## Table of maximum zone-centre phonon frequency without LO shift and mean nearest-neighbour distance for crystals that contain tin

The following values of maximum zone-centre phonon frequency without LO shift and mean nearest-neighbour distance for 13 crystals that contain tin are calculated, not measured. The calculations used r2SCAN as implemented in the unnamed plane-wave code. The mean atomic mass column is derived from the formula, not from the calculations.

| crystal | structure | max. phonon at Γ, no LO shift (cm⁻¹) | mean atomic mass (u) | mean nearest-neighbour distance (Å) |
|---|---|---|---|---|
| CdSn4Te5 | I4 | 106.1 | 122.53 | 3.1053 |
| AgSn | P-3m1 | 143.3 | 113.29 | 2.9516 |
| Fe2PtSn | F-43m | 201.2 | 106.37 | 2.6912 |
| Ge3Sn | P-3m1 | 279.0 | 84.15 | 2.5020 |
| Cu2ZnSnS4 | P-42c | 356.8 | 54.93 | 2.3201 |
| Sn2Se3S | Fmm2 | 358.7 | 84.40 | 2.5681 |
| Si2GeSn | Pm | 458.6 | 61.88 | 2.4317 |
| Ca2SnO4 | Imma | 609.9 | 37.55 | 2.1283 |
| ZnCdSnO4 | Pmma | 696.9 | 51.50 | 2.0303 |
| Hf2SnPbO6 | Amm2 | 744.3 | 77.89 | 2.0706 |
| SrSn2PbO6 | Fm-3m | 821.3 | 62.82 | 2.2024 |
| GeSnC4 | P3m1 | 1151.5 | 39.90 | 1.8077 |
| SrCdSnH2 | P3m1 | 1388.2 | 64.15 | 2.0386 |

The mean nearest-neighbour distance and the maximum zone-centre phonon frequency without LO shift tend to move in opposite directions across the table. SrSn2PbO6 and ZnCdSnO4 run against this trend. The maximum zone-centre phonon frequency without LO shift of SrSn2PbO6 is higher (821.3 cm⁻¹ versus 696.9 cm⁻¹), while its mean nearest-neighbour distance is larger (2.2024 Å versus 2.0303 Å). The mean nearest-neighbour distance ranges from 1.8077 Å for GeSnC4 to 3.1053 Å for CdSn4Te5.